Below are 8 point defects in crystals that contain oxygen. For each one the table gives the gap between filled and empty levels and maximum atomic spin moment, as calculated with HISS in the unnamed code. Before these calculations, the crystal structures were relaxed with HSE06.

```
crystal  crystal structure                      defect  gap between filled and empty levels (eV)  max. spin moment of an atom (μB)
HfO2                Pca2_1                     12.5% H                                       1.2                               0.1
CaAl2O4             P2_1/m  Hg-doped, cell of 56 atoms                                       2.5                               0.3
TiO2              I4_1/amd   P-doped, cell of 30 atoms                                       2.5                               0.5
Si2N2O              Cmc2_1  Cd-doped, cell of 40 atoms                                       2.0                               0.6
TaNO                  C2/m  Ge-doped, cell of 36 atoms                                       2.5                               0.7
AuPO4                 C2/c  Ge-doped, cell of 36 atoms                                       2.8                               0.7
NbAlO4                C2/m  Cd-doped, cell of 36 atoms                                       2.7                               0.8
ZrO2                P2_1/c  Na-doped, cell of 24 atoms                                       3.2                               0.9
```

There is a general tendency for the maximum atomic spin moment to be larger in crystals whose gap between filled and empty levels is larger. Counterexample: Hg-doped CaAl2O4, gap between filled and empty levels 2.5 eV, maximum atomic spin moment 0.3 μB, against Cd-doped Si2N2O, gap between filled and empty levels 2.0 eV, maximum atomic spin moment 0.6 μB. The gap between filled and empty levels is larger for Hg-doped CaAl2O4, the maximum atomic spin moment smaller. Of all entries, Na-doped ZrO2 has the largest maximum atomic spin moment at 0.9 μB, and HfO2 with 12.5% H has the smallest maximum atomic spin moment at 0.1 μB.